# Computed band gap, ionisation energy and electron affinity of films that contain aluminium

Below are band gap, ionisation energy and electron affinity of 9 films that contain aluminium. They come from PBE0@PBE calculations run in GPAW. These calculations start from structures already relaxed with PBEsol.

| crystal | crystal structure | film | band gap (eV) | ionisation energy (eV) | electron affinity (eV) |
|---|---|---|---|---|---|
| AlIn2Sb3(11-20) | P3m1 | 6.8 Å | 1.2 | 5.3 | 4.1 |
| Al2SbAs(11-20) | P3m1 | 8.4 Å | 2.5 | 5.8 | 3.3 |
| GaAlAs2(010) | Pmc2_1 | 6.9 Å | 2.7 | 5.9 | 3.2 |
| AlGa2AsP2(11-20) | P3m1 | 7.8 Å | 2.5 | 6.1 | 3.6 |
| Al2AsP(11-20) | R3m | 9.9 Å | 2.1 | 6.3 | 4.2 |
| LiAlO2(11-20) | R-3m | 9.8 Å | 5.9 | 7.5 | 1.6 |
| AlInO3(10-10) | P6_3/mmc | 5.6 Å | 3.9 | 7.7 | 3.8 |
| Al2O3(11-20) | R-3c | 4.8 Å | 5.5 | 8.4 | 2.9 |
| CaLiAlF6(11-20) | P312 | 7.5 Å | 9.2 | 10.7 | 1.5 |

Of all entries, CaLiAlF6(11-20) has the highest ionisation energy (10.7 eV). AlIn2Sb3(11-20) has the lowest (5.3 eV). As a tendency, a larger band gap goes with a higher ionisation energy. GaAlAs2(010) and Al2AsP(11-20) go against the tendency. The band gap is larger for GaAlAs2(010), at 2.7 eV against 2.1 eV. Its ionisation energy is still lower, at 5.9 eV against 6.3 eV. The mean ionisation energy is 6.0 eV among the 4 crystals that contain arsenic. It is 7.9 eV among the others.